**Crystals that contain calcium: calculated elastic constant C11, elastic constant C33 and Young's modulus**

Listed here are 11 crystals that contain calcium together with their elastic constant C11, elastic constant C33 and Young's modulus, as calculated in SevenNet at the SevenNet-0 level.

| crystal | C11 (GPa) | C33 (GPa) | Young's modulus (GPa) |
|---|---|---|---|
| SrCaHf2O6 (P4/mmm) | 341.8 | 338.4 | 229.25 |
| Ca2TiSnO6 (P4/mmm) | 279.5 | 309.1 | 227.67 |
| Ca2TaAlO6 (P4/mmm) | 373.7 | 282.9 | 249.72 |
| Ca2MgSbN (P4/mmm) | 107.1 | 138.5 | 90.36 |
| CaAgP (P-62m) | 100.8 | 106.6 | 62.74 |
| Ca3Ag3As2P (P-62m) | 82.8 | 98.0 | 58.58 |
| CaMoSnO6 (P312) | 177.8 | 89.9 | 91.33 |
| CaAuAs (P6_3/mmc) | 105.2 | 54.7 | 35.27 |
| SrCaBi (I4/mmm) | 33.2 | 53.3 | 25.33 |
| Ca2PbBr6 (P-3m1) | 43.5 | 37.6 | 24.08 |
| SrCa6Ge (P4/mmm) | 20.6 | 29.9 | 14.57 |

- Crystals with a higher Young's modulus generally have a higher elastic constant C11 as well, though not without exception.
- The tendency does not hold for CaAgP and CaAuAs. Although CaAgP has a higher Young's modulus (62.74 GPa, against 35.27 GPa for CaAuAs), its elastic constant C11 of 100.8 GPa is lower than the 105.2 GPa of CaAuAs.
- Of the crystals listed, Ca2TaAlO6 has the highest Young's modulus (249.72 GPa) and SrCa6Ge the lowest (14.57 GPa).